# Crystals that contain potassium: band gaps

For 11 crystals that contain potassium, the band gaps were calculated with HSE03 using VASP, and the results are given below. All structures used here had first been relaxed with PBE. The mean atomic mass in the table is not a calculated result but follows directly from the formula.

```json
[
  {"crystal": "RbKIBr", "structure": "P4/mmm", "mean atomic mass (u)": 82.84, "band gap (eV)": 4.801},
  {"crystal": "K5ICl4", "structure": "P4/mmm", "mean atomic mass (u)": 46.42, "band gap (eV)": 4.596},
  {"crystal": "Rb2KScH6", "structure": "Fm-3m", "mean atomic mass (u)": 26.10, "band gap (eV)": 4.085},
  {"crystal": "KTlBr2", "structure": "P-3m1", "mean atomic mass (u)": 100.82, "band gap (eV)": 3.943},
  {"crystal": "KAgBr2", "structure": "P-3m1", "mean atomic mass (u)": 76.69, "band gap (eV)": 3.338},
  {"crystal": "K5NaS3", "structure": "P-62m", "mean atomic mass (u)": 34.96, "band gap (eV)": 2.083},
  {"crystal": "K3Sb", "structure": "Fm-3m", "mean atomic mass (u)": 59.76, "band gap (eV)": 1.163},
  {"crystal": "K5Ca2P3", "structure": "I4/mmm", "mean atomic mass (u)": 36.86, "band gap (eV)": 0.913},
  {"crystal": "K5SrCaP3", "structure": "I-4m2", "mean atomic mass (u)": 41.61, "band gap (eV)": 0.857},
  {"crystal": "K6BiAs", "structure": "P4/mmm", "mean atomic mass (u)": 64.81, "band gap (eV)": 0.611},
  {"crystal": "KCuWN2", "structure": "P-4m2", "mean atomic mass (u)": 62.90, "band gap (eV)": 0.000}
]
```

The largest band gap belongs to RbKIBr, at 4.801 eV, while KCuWN2 has the smallest, at 0.000 eV. The band gap does not follow the mean atomic mass in any clear way for these crystals. For the 3 crystals that contain bromine, the mean band gap comes to 4.027 eV. The remaining crystals have a mean of 1.788 eV.